We used GPAW 26.7.0 with PBE to calculate the volume per atom and band gap of 18 crystals of space group P4/mbm, and the table summarizes what came out. As is usual for PBE, the calculated band gaps are likely smaller than measured ones. The densities here are likely slightly too low, since PBE usually gives volumes slightly larger than measured.

```
crystal    volume per atom (Å³)  band gap (eV)
YB4                      10.120            0.0
LiNbO3                   11.482            1.8
Sr2HfSnO6                13.855            2.7
Li2HCl                   14.028            2.8
SrHfO3                   14.094            3.7
RbAlF4                   14.631            6.9
Li3Ge2                   17.154            0.0
Al3Ge2                   18.212            0.0
Na2HCl                   18.877            2.8
Sc2Ag2Sn                 20.966            0.0
Y2TiGe2                  21.868            0.0
CaY2Ge2                  24.924            0.0
Tl2HCl                   25.576            0.9
K2HCl                    25.684            3.4
Y3Ag2                    26.193            0.0
Ga2TeSe                  26.294            0.3
Rb2HCl                   29.673            3.3
KCaI3                    44.769            3.6
```

We see no clear connection between the band gap and the volume per atom among these crystals. For the 4 crystals that contain germanium, the mean band gap comes to 0.0 eV, and for the rest it comes to 2.3 eV.